Computed density and volume per atom across crystals of space group C2/m that contain oxygen

For 13 crystals of space group C2/m that contain oxygen, we calculated the density and volume per atom with SevenNet-0 as implemented in SevenNet 0.13.0. The mean atomic mass in the table is not a result of the calculations. It follows directly from the chemical formula.

| crystal | density (g/cm³) | mean atomic mass (u) | volume per atom (Å³) |
|---|---|---|---|
| Mg5ZnO6 | 4.024 | 23.6 | 9.73 |
| Hf5N5O2 | 11.743 | 82.9 | 11.72 |
| SiGeSn2O8 | 6.037 | 38.8 | 10.68 |
| HfTaRu2O8 | 8.165 | 57.5 | 11.69 |
| NaSc2CuO4 | 3.869 | 30.1 | 12.90 |
| Mg5CdO6 | 4.412 | 27.5 | 10.35 |
| NaLiMgGeO4 | 3.940 | 23.9 | 10.05 |
| ZrSiGe2O8 | 5.384 | 32.7 | 10.09 |
| LaTa3O9 | 7.316 | 63.5 | 14.42 |
| Mg5HgO6 | 5.445 | 34.8 | 10.63 |
| CdSiO3 | 5.705 | 37.7 | 10.97 |
| Hf2TiNbO8 | 7.126 | 52.1 | 12.15 |
| Cd2As2O7 | 5.057 | 44.2 | 14.53 |

Cd2As2O7 shows the largest volume per atom, 14.53 Å³. At the other end, Mg5ZnO6 has the smallest volume per atom, 9.73 Å³. On the whole, the volume per atom and the mean atomic mass rise together, with a larger volume per atom mostly matching a higher mean atomic mass. NaSc2CuO4 and SiGeSn2O8 run against this tendency. NaSc2CuO4 has the larger volume per atom of the two (12.90 Å³ against 10.68 Å³), yet its mean atomic mass is lower (30.1 u against 38.8 u). The series Mg5ZnO6 9.73 Å³, Mg5CdO6 10.35 Å³, Mg5HgO6 10.63 Å³ replaces one element by the next one down its group. The volume per atom rises with each replacement.

Whether all of these crystals can be made is not settled by such calculations. Some of them exist only on paper.